GPAW calculations at the r2SCAN level supplied the ionisation energy, electron affinity and minimum direct gap of the 10 sheets that contain sulfur collected here. The structures themselves come from an earlier relaxation with r2SCAN+D3(BJ).

\begin{tabular}{lrrrr}
\hline
crystal & form & ionisation energy (eV) & electron affinity (eV) & minimum direct gap (eV) \\
\hline
ZrHfS4 & 2 layers & 6.7 & 5.249 & 1.482 \\
NbSeSBr2 & single layer & 5.8 & 4.337 & 1.496 \\
WSeS & 4 layers & 4.7 & 3.579 & 1.786 \\
GeSnS4 & single layer & 6.1 & 4.323 & 1.932 \\
MnS2 & single layer & 6.1 & 5.293 & 0.886 \\
HfS2 & single layer & 6.7 & 5.056 & 2.410 \\
W3MoS8 & single layer & 6.0 & 4.107 & 1.894 \\
PtSnS4 & 2 layers & 6.3 & 5.092 & 1.582 \\
MoS2 & single layer & 6.1 & 4.387 & 1.799 \\
SnS2 & 2 layers & 7.1 & 5.155 & 2.153 \\
\hline
\end{tabular}

As a rule, though not without exceptions, the electron affinity is larger where the ionisation energy is higher. HfS2 and MnS2 do not fit the pattern. The ionisation energy of HfS2, 6.7 eV, is higher than that of MnS2, 6.1 eV, but its electron affinity is smaller: 5.056 eV versus 5.293 eV.